### Current results on net spin moments per atom for crystals that contain palladium

In this round I calculated net spin moments per atom for 11 crystals that contain palladium using SIESTA with AM05, and I list the values here. The crystal structures used here had already been relaxed with PBEsol before I ran these calculations. Unlike the other columns, the mean atomic mass needs no calculation beyond the formula.

<table>
<tr><th>crystal</th><th>structure</th><th>net moment per atom (μB)</th><th>mean atomic mass (u)</th></tr>
<tr><td>ZnCo3PdPt3</td><td>P4mm</td><td>0.83</td><td>117</td></tr>
<tr><td>FeNi2Pd</td><td>Pmm2</td><td>1.16</td><td>70</td></tr>
<tr><td>Fe2CoNi4Pd</td><td>Pmma</td><td>1.29</td><td>64</td></tr>
<tr><td>ZnCo3Au3Pd</td><td>P4mm</td><td>0.68</td><td>117</td></tr>
<tr><td>Ni7Pd</td><td>Fm-3m</td><td>0.61</td><td>65</td></tr>
<tr><td>MnCo2Ni4Pd</td><td>Pmm2</td><td>0.96</td><td>64</td></tr>
<tr><td>Fe2CoNi4Pd</td><td>P4/mmm</td><td>1.28</td><td>64</td></tr>
<tr><td>ZnCo3Ni3Pd</td><td>P4mm</td><td>0.86</td><td>66</td></tr>
<tr><td>FeNiPdPt</td><td>Pmm2</td><td>1.13</td><td>104</td></tr>
<tr><td>Fe2Ni4PdPt</td><td>Pm</td><td>1.16</td><td>81</td></tr>
<tr><td>Fe7PdPt8</td><td>Cmmm</td><td>1.45</td><td>129</td></tr>
</table>

Of the crystals in the table, Fe7PdPt8 has the largest net spin moment per atom (1.45 μB) and Ni7Pd the smallest net spin moment per atom (0.61 μB). I see no clear relation between net spin moment per atom and mean atomic mass in this table. Averaged over the 6 crystals that contain iron, the net spin moment per atom is 1.24 μB. For the rest it is 0.79 μB.